The following table collects the surface energy, minimum direct gap, ionisation energy and mean nearest-neighbour distance for 14 films with (001) faces. Every entry comes from a calculation with PBE in VASP.

| crystal | crystal structure | film | surface energy (J/m²) | minimum direct gap (eV) | ionisation energy (eV) | mean nearest-neighbour distance (Å) |
|---|---|---|---|---|---|---|
| NaMgAs(001) | P4/nmm | 14.4 Å | 0.263 | 0.991 | 3.000 | 2.849 |
| SnTe(001) | rock salt | 12.8 Å | 0.126 | 0.526 | 4.140 | 2.986 |
| CaZnF4(001) | I4_1/a | 5.6 Å | 0.380 | 5.066 | 8.203 | 1.998 |
| Sc2AlN3(001) | C2/m | 5.9 Å | 1.837 | 1.740 | 3.399 | 1.966 |
| La2SO6(001) | C2/c | 12.1 Å | 0.683 | 3.978 | 4.925 | 1.860 |
| PbS(001) | rock salt | 18.1 Å | 0.154 | 1.145 | 4.485 | 2.788 |
| SnSe(001) | rock salt | 9.0 Å | 0.213 | 0.391 | 4.202 | 2.925 |
| HfTiO4(001) | P2_1/c | 7.8 Å | 1.189 | 2.414 | 6.361 | 1.925 |
| BaS(001) | rock salt | 9.6 Å | 0.313 | 2.213 | 4.233 | 3.157 |
| Ta3N5(001) | Cmcm | 5.2 Å | 1.784 | 0.863 | 5.268 | 1.942 |
| TiO2(001) | I4_1/amd | 4.9 Å | 1.031 | 2.136 | 6.177 | 1.936 |
| AgCl(001) | rock salt | 16.9 Å | 0.122 | 2.216 | 5.548 | 2.780 |
| SiO2(001) | P4_12_12 | 12.4 Å | 1.907 | 3.705 | 8.087 | 1.604 |
| Ag2Te(001) | P2_1/c | 7.7 Å | 0.064 | 0.626 | 4.406 | 2.755 |

As a rule, minimum direct gap and ionisation energy move together in this table. A larger minimum direct gap tends to come with a higher ionisation energy, though not in every case. Compare Sc2AlN3(001) and Ag2Te(001). Sc2AlN3(001) has the larger minimum direct gap, 1.740 eV against 0.626 eV. But its ionisation energy, 3.399 eV, is lower than the 4.406 eV of Ag2Te(001).

The same kind of exception turns up again for BaS(001) and Ta3N5(001). Here BaS(001) has the larger minimum direct gap, 2.213 eV against 0.863 eV for Ta3N5(001), yet its ionisation energy of 4.233 eV is lower than the 5.268 eV found for Ta3N5(001). If we pick out the 4 crystals that contain oxygen, their mean ionisation energy is 6.387 eV, compared with 4.688 eV for the remaining ones.